The table we put together listed the shear modulus and longitudinal speed of sound of 12 crystals of space group Immm, all calculated with PET-OMat-S in UPET.

| crystal | shear modulus (GPa) | longitudinal speed of sound (km/s) |
|---|---|---|
| W2MoSi6 | 160 | 7.045 |
| HfTi2C3 | 155 | 7.618 |
| HfV2C3 | 154 | 7.398 |
| Sc2ZrN3 | 154 | 8.862 |
| Hf2TiV2N5 | 135 | 6.706 |
| Zr4CrN5 | 126 | 7.568 |
| Co3Ir2 | 121 | 4.922 |
| Co2Ni3 | 97 | 5.896 |
| NbV2SnO8 | 89 | 7.492 |
| Hf2NiRu | 53 | 4.298 |
| TiVSi2 | 39 | 6.582 |
| Ag2Mo | 36 | 4.240 |

The highest longitudinal speed of sound in the table belonged to Sc2ZrN3 (8.862 km/s), and the lowest longitudinal speed of sound belonged to Ag2Mo (4.240 km/s). As a tendency rather than a strict rule, the crystals with the higher shear moduli also had the higher longitudinal speeds of sound. W2MoSi6 and Zr4CrN5 were among the cases that broke the trend. With 160 GPa, W2MoSi6 had a shear modulus that was higher than the 126 GPa of Zr4CrN5, and still its longitudinal speed of sound of 7.045 km/s was lower than the 7.568 km/s of Zr4CrN5. Another case like that was Hf2TiV2N5 versus NbV2SnO8. The shear modulus of Hf2TiV2N5 came out at 135 GPa and that of NbV2SnO8 at 89 GPa, so Hf2TiV2N5 was ahead there, but the longitudinal speed of sound of Hf2TiV2N5 was lower at 6.706 km/s, compared with 7.492 km/s for NbV2SnO8.